Calculated volume per atom and lattice thermal conductivity at 300 K for crystals of space group P-3m1

The volume per atom and lattice thermal conductivity at 300 K given here for 9 crystals of space group P-3m1 were obtained by calculation, using PET-OMat-S as implemented in UPET.

```
crystal,volume per atom (Å³),lattice thermal conductivity at 300 K (W/(m K))
SrCd2As2,26.483,2.1
NaIrS2,18.425,14.2
BaMg2Sb2,33.131,4.5
KIrS2,20.773,16.1
K2PdC2,24.676,5.1
Li2ZrN2,10.248,9.9
Rb2PdC2,27.353,4.5
MgPb2Se3,26.895,0.8
LiIrS2,16.102,12.2
```

As a general tendency, the lattice thermal conductivity at 300 K is lower where the volume per atom is larger. KIrS2 and Li2ZrN2 go against this tendency. The volume per atom of KIrS2 (20.773 Å³) is larger than that of Li2ZrN2 (10.248 Å³), yet its lattice thermal conductivity at 300 K (16.1 W/(m K)) is higher than the lattice thermal conductivity at 300 K of Li2ZrN2 (9.9 W/(m K)).